A look at density of states near the Fermi level, volume per atom and formation energy in crystals that contain cobalt

For 6 crystals that contain cobalt, the density of states near the Fermi level, volume per atom and formation energy listed here come from calculations with PBEsol, carried out in VASP.

| crystal | structure | DOS within 0.2 eV of the Fermi level (states/eV per atom) | volume per atom (Å³) | formation energy (eV/atom) |
|---|---|---|---|---|
| HfCoPdSi2 | Cmme | 0.58 | 14.15 | -0.781 |
| FeCo3Si4 | R3 | 0.63 | 10.62 | -0.701 |
| MgMn2Co | F-43m | 0.75 | 13.00 | 0.372 |
| ZrCo2 | cubic Laves | 1.22 | 13.10 | -0.366 |
| FeCoPt2 | Heusler | 1.45 | 13.33 | 0.041 |
| Co2Rh | C2/m | 1.47 | 11.58 | 0.078 |

At one end of the range stands Co2Rh, whose density of states near the Fermi level of 1.47 states/eV per atom is the highest here. At the other end is HfCoPdSi2, with 0.58 states/eV per atom. In most cases, the crystals with the higher density of states near the Fermi level are also the ones with the higher formation energy. The comparison between FeCoPt2 and MgMn2Co breaks the pattern. The density of states near the Fermi level is 1.45 states/eV per atom for FeCoPt2 and 0.75 states/eV per atom for MgMn2Co, but the formation energy of FeCoPt2, 0.041 eV/atom, is lower than the 0.372 eV/atom found for MgMn2Co.